The following table reports calculated minimum optical phonon frequency and maximum zone-centre phonon frequency without LO shift for 13 crystals of space group R-3m. The calculations were made with PET-OMat-S, and UPET 0.3.1 was used throughout. It should be understood that the mean atomic mass follows from the formula and is not a calculated result.

```
crystal	min. optical phonon at Γ (cm⁻¹)	max. phonon at Γ, no LO shift (cm⁻¹)	mean atomic mass (u)
HfCdBi2	12.66	137.8	177.22
Cd5Se4S	-35.67	207.8	91.00
ScTlTe2	42.97	228.9	126.13
NaBiS2	84.01	252.5	74.02
Al2NiCu5	87.47	298.6	53.80
Li4InAgPb2	37.42	302.9	83.11
AlNi2Cu4Pt	80.83	311.5	74.20
ZrHf4N5	76.26	513.4	87.52
NaInO2	-126.89	519.7	42.45
HfNb3N4	-30.66	520.7	64.15
Mo2SiC	86.88	612.2	58.00
NbCr4C5	52.28	645.5	36.09
Zr3Sn3N8	83.89	749.2	52.99
```

Crystals with a higher mean atomic mass tend, on the whole, to have a lower maximum zone-centre phonon frequency without LO shift. An exception is found in ZrHf4N5 and NaBiS2. The mean atomic mass of ZrHf4N5 is higher (87.52 u against 74.02 u), but its maximum zone-centre phonon frequency without LO shift, at 513.4 cm⁻¹, is higher than that of NaBiS2, at 252.5 cm⁻¹. The mean maximum zone-centre phonon frequency without LO shift is 594.4 cm⁻¹ for the 3 crystals that contain nitrogen, as against 351.7 cm⁻¹ for the rest of the table. In the table of phonon frequencies, a negative entry denotes an imaginary frequency. Such a value indicates that the structure is not stable in the form given.